### Formation energy, shear modulus and bulk modulus of crystals of three elements

The formation energy, shear modulus and bulk modulus of 17 crystals of three elements were calculated with PET-OMat-S in UPET 0.3.1, and the results are collected in the following table.

```
crystal,structure,formation energy (eV/atom),shear modulus (GPa),bulk modulus (GPa)
TaW4Mo3,Cmmm,-0.0353,117,264
Al2BiP,R3m,-0.1352,27,52
Ni3Ag3Mo2,Pm,0.3962,34,138
ZrTi2N3,Cmmm,-1.7346,138,246
Al5Co4Au,Cm,-0.3427,58,142
FeCo6Ni,Pm,0.0118,88,174
Al5P2N3,R-3m,-0.6029,76,162
ScNbNi2,Pm,-0.2904,37,139
NbSnBi,Cc,-0.0449,47,91
HfNbC2,Fmmm,-0.7868,174,257
CoPdGe2,P2_1/c,-0.3327,58,138
Si21Ge2Sn,Cm,0.0375,55,79
Cd5Te4Se,Imm2,-0.4894,14,36
Al4CuPt3,R3,-0.8648,59,166
Co3WSi8,Cmmm,-0.2196,30,152
CoCuSn2,P-6m2,-0.0174,32,90
AlCoAg,P3m1,0.0599,40,110
```

The bulk modulus is highest for TaW4Mo3, at 264 GPa, and lowest for Cd5Te4Se, at 36 GPa. As a rule, though not without exceptions, a higher shear modulus goes together with a higher bulk modulus in this table. Si21Ge2Sn and Co3WSi8 go against this tendency. Si21Ge2Sn has the higher shear modulus (55 GPa against 30 GPa), yet its bulk modulus is lower: 79 GPa against 152 GPa.